### Films that contain oxygen: calculated ionisation energy, minimum direct gap and electron affinity

For 15 films that contain oxygen, we calculated the ionisation energy, minimum direct gap and electron affinity with r2SCAN, using GPAW. The results are collected in the table below. The crystal structures had been relaxed with PBEsol before these calculations.

| crystal | crystal structure | film | ionisation energy (eV) | minimum direct gap (eV) | electron affinity (eV) |
|---|---|---|---|---|---|
| MgAs2O6(100) | P4_2/mnm | 6.7 Å | 8.8 | 2.714 | 6.09 |
| GeO2(0001) | P3_221 | 11.4 Å | 8.7 | 4.247 | 4.71 |
| SiO2(0001) | P3_221 | 5.4 Å | 8.6 | 4.322 | 4.37 |
| BiVO4(001) | I4_1/a | 11.6 Å | 7.5 | 2.349 | 5.12 |
| YNbO4(010) | P2/c | 10.8 Å | 7.3 | 3.748 | 3.75 |
| Ga2O3(0001) | R-3c | 9.0 Å | 7.3 | 3.681 | 3.66 |
| HfTiO4(100) | I-4m2 | 7.8 Å | 7.2 | 3.817 | 3.65 |
| In2O3(0001) | R-3c | 9.7 Å | 6.8 | 1.943 | 4.86 |
| Y3GaO6(0001) | – | 10 Å, Ga at the surface | 6.7 | 4.549 | 2.18 |
| Hf3Se2O4(001) | – | 8 Å, Se at the surface | 6.1 | 1.586 | 4.83 |
| Lu2O3(10-11) | P-3m1 | 8.1 Å | 5.7 | 3.907 | 1.81 |
| Mg3Ge2O5(001) | – | 10 Å, Ge at the surface | 5.3 | 2.949 | 3.13 |
| AlGaCu2O4(10-10) | P-3m1 | 10.1 Å | 5.0 | 1.766 | 3.76 |
| Al8In2O15(0001) | – | 11 Å, In at the surface | 4.7 | 2.536 | 2.15 |
| Li2O(111) | antifluorite | 10.6 Å | 4.1 | 3.426 | 0.71 |

In general, the ionisation energy is higher where the electron affinity is larger, with some exceptions. Compared with Ga2O3(0001), Hf3Se2O4(001) has a larger electron affinity (4.83 eV versus 3.66 eV) but an ionisation energy that is lower (6.1 eV versus 7.3 eV), contrary to the general tendency.